For 6 crystals of space group P6_3/mmc that contain selenium, the formation energy and lattice parameter a were calculated with PBE+D3(BJ) using the unnamed plane-wave code and are given below. No calculation is involved in the mean atomic mass, which is given by the formula of each crystal.

```
crystal  mean atomic mass (u)  formation energy (eV/atom)   a (Å)
RuSe2                      86                      -0.119  3.4077
MoSe2                      85                      -0.680  3.2770
PtSe2                     118                       0.024  3.5694
HfSe2                     112                      -1.152  3.6363
TaSe2                     113                      -0.816  3.4254
FeSe2                      71                      -0.239  3.2676
```

In most cases, the mean atomic mass is higher where the lattice parameter a is larger. An exception is formed by HfSe2 and PtSe2: HfSe2 has the larger lattice parameter a (3.6363 Å against 3.5694 Å), yet its mean atomic mass is lower (112 u against 118 u). The largest lattice parameter a in the table is found for HfSe2 (3.6363 Å), the smallest for FeSe2 (3.2676 Å).